Using UPET 0.3.1 at the PET-OMAD-S+D3(BJ) level, we obtained the density and lattice parameter a of 6 crystals of space group I-4 that contain oxygen, as listed below. The mean atomic mass is not a calculated quantity but follows directly from the chemical formula.

\begin{tabular}{lrrr}
\hline
crystal & mean atomic mass (u) & density (g/cm³) & a (Å) \\
\hline
BaCaHfTiO6 & 49.98 & 6.683 & 5.5564 \\
Sc2TaVO8 & 37.48 & 6.031 & 4.8943 \\
ZrTi2SnO8 & 36.14 & 5.766 & 4.8989 \\
ScTaVAlO8 & 35.99 & 6.155 & 4.8741 \\
TaVAl2O8 & 34.49 & 6.182 & 4.6548 \\
BPO4 & 17.63 & 2.813 & 4.3315 \\
\hline
\end{tabular}

Among the crystals listed, the largest lattice parameter a is found for BaCaHfTiO6, at 5.5564 Å, while BPO4 has the smallest, at 4.3315 Å. With few exceptions, the mean atomic mass is higher where the lattice parameter a is larger. For ZrTi2SnO8 and Sc2TaVO8, the trend does not hold: the lattice parameter a is 4.8989 Å for ZrTi2SnO8 and 4.8943 Å for Sc2TaVO8, whereas the mean atomic mass is 36.14 u and 37.48 u, respectively, so the mean atomic mass of ZrTi2SnO8 is lower.